# Values of distance to the site's neighbours and change in volume per atom for a set of zirconium-doped crystals that contain oxygen

Here are 9 zirconium-doped crystals that contain oxygen with their distance to the site's neighbours and change in volume per atom, calculated with r2SCAN+rVV10 using the unnamed code.

```
crystal,crystal structure,defect,mean distance to neighbours (Å),change in volume (%)
PbTiO3,P4mm,"Zr-doped, cell of 40 atoms",2.27,1.142
In2O3,R-3c,"Zr-doped, cell of 30 atoms",2.13,1.291
SrHfO3,I4/mcm,"Zr-doped, cell of 40 atoms",2.08,0.225
BiFeO3,R3c,"Zr-doped, cell of 40 atoms",2.09,2.774
CoPtO2,R-3m,"Zr-doped, cell of 28 atoms",2.06,2.335
NaTiO2,R3m,"Zr-doped, cell of 28 atoms",2.11,3.066
AlGaIn2O6,R3,"Zr-doped, cell of 40 atoms",2.09,3.919
TiZnO3,R3c,"Zr-doped, cell of 40 atoms",2.02,1.825
ScAlGaInO6,R3,"Zr-doped, cell of 40 atoms",2.13,1.061
```

The largest change in volume per atom belongs to Zr-doped AlGaIn2O6 (3.919 %), while Zr-doped SrHfO3 has the smallest (0.225 %). For these crystals, the change in volume per atom does not follow the distance to the site's neighbours in any obvious way. For Zr-doped SrHfO3 and Zr-doped AlGaIn2O6, a similar distance to the site's neighbours (2.08 Å, 2.09 Å) goes with a clearly different change in volume per atom (0.225 %, 3.919 %).